## Calculated elastic constant C12 and elastic constant C11 for crystals that contain aluminium

The values in the table were obtained from PBEsol calculations in Quantum ESPRESSO and cover the elastic constant C12 and elastic constant C11 of 8 crystals that contain aluminium.

```
crystal,structure,C12 (GPa),C11 (GPa)
Cs2LiAlH6,Fm-3m,28,28.3
Al2SbAs,P3m1,41,107.7
TiAl2,fluorite,69,87.8
ZnAlPd,half-Heusler,106,128.7
LaAlO3,cubic perovskite,132,363.3
ScAlGa2O6,R-3,146,383.0
AlPd,CsCl type,154,208.2
AlCuIr,half-Heusler,166,187.4
```

- The elastic constant C12 and the elastic constant C11 mostly rose together: crystals with a higher elastic constant C12 generally showed a higher elastic constant C11.
- Against this tendency, AlCuIr had a higher elastic constant C12 than LaAlO3 (166 GPa against 132 GPa) but an elastic constant C11 that was lower (187.4 GPa against 363.3 GPa).
- The highest elastic constant C11 in the table was found for ScAlGa2O6 (383.0 GPa), the lowest elastic constant C11 for Cs2LiAlH6 (28.3 GPa).